Crystals that contain aluminium: basal-plane Drude plasma energy and elastic constant C12

This table holds calculated basal-plane Drude plasma energy and elastic constant C12 for 10 crystals that contain aluminium. The method was PBEsol, and the unnamed program.

```
crystal            basal-plane Drude plasma energy (eV)  C12 (GPa)
BaAlGa (P-6m2)                                      3.0         33
TaAlN2 (P3m1)                                       3.5        121
Al2PtRu (P4/mmm)                                    4.7        132
Al2CuRh3 (P4/mmm)                                   5.3        162
TiAl (NiAs type)                                    5.4         98
TaAl2Ru (I4/mmm)                                    5.8        180
Al3NiPtRu (P4mm)                                    5.9        181
Al2Ni3Cu (P4/mmm)                                   6.2        187
Al3NiAg2 (P4/mmm)                                   6.5        116
AlAg (NiAs type)                                    7.3         95
```

The basal-plane Drude plasma energy ranges from 3.0 eV for BaAlGa to 7.3 eV for AlAg. A plot of the basal-plane Drude plasma energy against the elastic constant C12 for these crystals would show no clear trend. Of the crystals listed, 3 contain nickel. Their mean basal-plane Drude plasma energy is 6.2 eV, while that of the others is 5.0 eV.